This entry collects density and volume per atom of 8 crystals of space group P-43m. We calculated everything with r2SCAN, using VASP 6.6.1. The mean atomic mass is not a calculated result. It follows directly from the formula.

```json
[
  {"crystal": "Ca4H7F", "density (g/cm³)": 1.9, "mean atomic mass (u)": 16, "volume per atom (Å³)": 13.3},
  {"crystal": "Hf3Ge4Sn", "density (g/cm³)": 6.9, "mean atomic mass (u)": 118, "volume per atom (Å³)": 28.6},
  {"crystal": "Sc3GaN4", "density (g/cm³)": 3.9, "mean atomic mass (u)": 33, "volume per atom (Å³)": 13.8},
  {"crystal": "Sc3AlN4", "density (g/cm³)": 3.4, "mean atomic mass (u)": 27, "volume per atom (Å³)": 13.5},
  {"crystal": "Sc3InN4", "density (g/cm³)": 4.3, "mean atomic mass (u)": 38, "volume per atom (Å³)": 14.8},
  {"crystal": "AlB3Sb4", "density (g/cm³)": 5.4, "mean atomic mass (u)": 68, "volume per atom (Å³)": 21.0},
  {"crystal": "V4W4Si3Sn", "density (g/cm³)": 8.8, "mean atomic mass (u)": 95, "volume per atom (Å³)": 17.9},
  {"crystal": "Hg3Sb2P4", "density (g/cm³)": 6.7, "mean atomic mass (u)": 108, "volume per atom (Å³)": 26.7}
]
```

In most cases the crystal with the higher mean atomic mass also has the larger volume per atom. V4W4Si3Sn and AlB3Sb4 don't fit this. The mean atomic mass of V4W4Si3Sn is higher (95 u vs. 68 u), but its volume per atom of 17.9 Å³ is smaller than the 21.0 Å³ of AlB3Sb4.

Hf3Ge4Sn comes out with the largest volume per atom, 28.6 Å³. The smallest volume per atom belongs to Ca4H7F, at 13.3 Å³. Where only one element changes down a group, the volume per atom goes up every time: Sc3AlN4 13.5 Å³, Sc3GaN4 13.8 Å³, Sc3InN4 14.8 Å³.